This memo collects calculated mean nearest-neighbour distance and surface energy for 8 films that contain ruthenium. The calculations were run with PET-OMat-S in UPET.

```
crystal,crystal structure,film,mean nearest-neighbour distance (Å),surface energy (J/m²)
Rh2Ru5(100),C2/m,4.4 Å,2.52,2.6
PtRu(110),P4/mmm,9.5 Å,2.67,2.4
TiRu2W(110),P4/mmm,10.4 Å,2.61,2.4
TiNbRu2(110),Heusler,8.7 Å,2.63,2.1
AlCoRu(001),Cmcm,4.2 Å,2.47,1.7
LaMnRuSi2(100),I-4m2,6.1 Å,2.54,1.7
RuSn2(101),I4/mcm,8.5 Å,2.72,0.9
TiRuO4(010),Cmmm,6.6 Å,1.89,0.5
```

No consistent pattern links the surface energy to the mean nearest-neighbour distance here.